**Computed surface energy and mean nearest-neighbour distance for a set of films that contain platinum**

The following table reports calculated surface energy and mean nearest-neighbour distance for 6 films that contain platinum, obtained with PET-OMat-S in UPET 0.3.1.

| crystal | crystal structure | film | surface energy (J/m²) | mean nearest-neighbour distance (Å) |
|---|---|---|---|---|
| BaPtAs(001) | P2_13 | 13.6 Å | 0.6 | 2.729 |
| CaGaPt(010) | Pnma | 6.6 Å | 0.9 | 2.685 |
| PtSnSe(001) | P2_13 | 12.7 Å | 0.7 | 2.565 |
| CoPt(10-10) | R-3m | 5.4 Å | 2.1 | 2.500 |
| PdPtSi2(010) | P2_1/m | 3.6 Å | 1.1 | 2.428 |
| NiPtSiGe(100) | Pmn2_1 | 3.6 Å | 1.0 | 2.385 |

For the majority of entries, a crystal whose surface energy is higher than that of another has a smaller mean nearest-neighbour distance. Comparing CoPt(10-10) and NiPtSiGe(100) shows a deviation from this behaviour, since CoPt(10-10) combines a higher surface energy (2.1 J/m² against 1.0 J/m²) with a mean nearest-neighbour distance that is larger (2.500 Å against 2.385 Å). Values of the mean nearest-neighbour distance span the interval between 2.385 Å, found for NiPtSiGe(100), and 2.729 Å, found for BaPtAs(001).